### Formation energy and minimum direct gap of crystals of four elements

Calculated formation energy and minimum direct gap of 10 crystals of four elements are given below. Method: PBE. Program: CP2K. Mean atomic mass: from the formula, not from the calculations.

```json
[
  {"crystal": "KYHf2Se6", "structure": "Amm2", "mean atomic mass (u)": 96, "formation energy (eV/atom)": -1.29, "minimum direct gap (eV)": 1.010},
  {"crystal": "K2SnPbCl6", "structure": "P4/mmm", "mean atomic mass (u)": 62, "formation energy (eV/atom)": -1.44, "minimum direct gap (eV)": 1.381},
  {"crystal": "LaGa2BiO6", "structure": "I-42m", "mean atomic mass (u)": 58, "formation energy (eV/atom)": -1.94, "minimum direct gap (eV)": 2.380},
  {"crystal": "K4TaSbO6", "structure": "P3", "mean atomic mass (u)": 46, "formation energy (eV/atom)": -1.86, "minimum direct gap (eV)": 3.132},
  {"crystal": "Zr2HfSiO8", "structure": "I-4m2", "mean atomic mass (u)": 43, "formation energy (eV/atom)": -3.18, "minimum direct gap (eV)": 4.392},
  {"crystal": "ScAlIn2O6", "structure": "P-6m2", "mean atomic mass (u)": 40, "formation energy (eV/atom)": -2.32, "minimum direct gap (eV)": 2.226},
  {"crystal": "Sc3Zn2InO8", "structure": "Cm", "mean atomic mass (u)": 36, "formation energy (eV/atom)": -2.51, "minimum direct gap (eV)": 2.218},
  {"crystal": "LuScB2O6", "structure": "R-3", "mean atomic mass (u)": 34, "formation energy (eV/atom)": -3.02, "minimum direct gap (eV)": 4.386},
  {"crystal": "MgSi2SnO7", "structure": "C2", "mean atomic mass (u)": 28, "formation energy (eV/atom)": -2.36, "minimum direct gap (eV)": 2.999},
  {"crystal": "Ca2SiCO6", "structure": "R32", "mean atomic mass (u)": 22, "formation energy (eV/atom)": -2.48, "minimum direct gap (eV)": 3.988}
]
```

The table shows a tendency toward a lower formation energy in crystals with a larger minimum direct gap. One exception: K4TaSbO6, with minimum direct gap 3.132 eV, has a formation energy of -1.86 eV/atom, while Sc3Zn2InO8, with minimum direct gap 2.218 eV, has -2.51 eV/atom. So K4TaSbO6 has the larger minimum direct gap but its formation energy is higher. The 3 crystals that contain silicon have a mean minimum direct gap of 3.793 eV, the others one of 2.390 eV.